A table of net spin moments per atom for crystals that contain cobalt

For 9 crystals that contain cobalt, the net spin moments per atom were calculated with revPBE. The calculations were done in SIESTA 5.4.2. The table shows the results. A relaxation with PBE was done first. The calculations here use the resulting structures. Unlike the other values, the mean atomic mass is not a result of the calculations. It is taken from the formula.

```
crystal,structure,mean atomic mass (u),net moment per atom (μB)
CoCu6Pt,P4/mmm,79.4,0.2
Co3NiSiGe,Pm,56.0,0.3
Co2Ni8PdPt,Pm,74.1,0.8
Co2Ru4WMo,P-6m2,100.2,0.4
Co3IrSiGe,Pm,78.3,0.3
Fe3CoB4,Imm2,33.7,0.6
Co3RuSiGe,Pm,63.1,0.2
Co3Ni2Pd5,Cmmm,82.6,0.9
FeCoNi8PdPt,Pm,73.8,0.9
```

The 3 crystals that contain palladium have a mean net spin moment per atom of 0.9 μB. The other crystals have a mean net spin moment per atom of 0.3 μB. The net spin moment per atom does not show a clear connection to the mean atomic mass here.